Computed values for films with (110) faces: electron affinity, minimum direct gap and ionisation energy

These are my r2SCAN+rVV10 results from VASP for 11 films with (110) faces, listing the electron affinity, minimum direct gap and ionisation energy of each. Before these calculations, the geometries had already been relaxed with r2SCAN.

```
crystal,crystal structure,film,electron affinity (eV),minimum direct gap (eV),ionisation energy (eV)
SiGe(110),zinc blende,"9.8 Å, H-capped",3.4,1.29,4.7
PbSe(110),rock salt,8.8 Å,3.5,1.44,4.8
PbTe(110),rock salt,13.7 Å,3.9,1.12,4.9
BeSnAs2(110),I-42d,11.9 Å,4.6,0.99,5.2
HgSe(110),zinc blende,4.3 Å,4.2,1.35,5.6
BP(110),zinc blende,19.2 Å,5.1,1.70,5.7
AlN(110),zinc blende,9.3 Å,2.8,3.42,5.9
CdSe(110),zinc blende,6.5 Å,4.1,1.83,5.9
ZnS(110),zinc blende,5.7 Å,3.4,2.93,6.2
BN(110),zinc blende,15.3 Å,3.8,3.66,6.9
BiVO4(110),I4_1/amd,5.2 Å,4.4,3.62,8.0
```

The minimum direct gap ranges from 0.99 eV for BeSnAs2(110) up to 3.66 eV for BN(110). The ionisation energy and the minimum direct gap follow each other fairly well: a higher ionisation energy mostly means a larger minimum direct gap, with some exceptions. I'd point to BeSnAs2(110) and SiGe(110) as one exception. The ionisation energy is 5.2 eV for BeSnAs2(110) and 4.7 eV for SiGe(110), while the minimum direct gap is 0.99 eV for BeSnAs2(110) and 1.29 eV for SiGe(110), so the minimum direct gap of BeSnAs2(110) is smaller despite its higher ionisation energy.